**Density, volume per atom, minimum optical phonon frequency and maximum zone-centre phonon frequency without LO shift of crystals of two elements**

Here I have collected density, volume per atom, minimum optical phonon frequency and maximum zone-centre phonon frequency without LO shift for 7 crystals of two elements. All values were calculated with AM05, using Quantum ESPRESSO.

| crystal | density (g/cm³) | volume per atom (Å³) | min. optical phonon at Γ (cm⁻¹) | max. phonon at Γ, no LO shift (cm⁻¹) |
|---|---|---|---|---|
| MgS (wurtzite) | 2.058 | 22.7 | 87.46 | 332 |
| AgPt3 (Cu3Au type) | 18.939 | 15.2 | 127.37 | 208 |
| Mg3In (Cu3Au type) | 3.489 | 22.3 | 129.47 | 246 |
| PtO (P4_2/mmc) | 13.785 | 12.7 | 134.58 | 636 |
| NbAs (I4_1md) | 8.136 | 17.1 | 145.87 | 270 |
| GeO2 (rutile) | 6.099 | 9.5 | 149.44 | 809 |
| YH2 (fluorite) | 4.397 | 11.4 | 937.91 | 1110 |

The volume per atom is largest for MgS, with 22.7 Å³, and smallest for GeO2, with 9.5 Å³. On the whole, the volume per atom falls as the minimum optical phonon frequency rises: where the minimum optical phonon frequency is higher, the volume per atom is mostly smaller. The tendency does not hold for Mg3In and AgPt3. Although Mg3In has the higher minimum optical phonon frequency, 129.47 cm⁻¹ compared with 127.37 cm⁻¹, its volume per atom of 22.3 Å³ is larger than the 15.2 Å³ of AgPt3. A pair close in minimum optical phonon frequency but not in volume per atom is AgPt3 and Mg3In: minimum optical phonon frequency 127.37 cm⁻¹ and 129.47 cm⁻¹, volume per atom 15.2 Å³ and 22.3 Å³.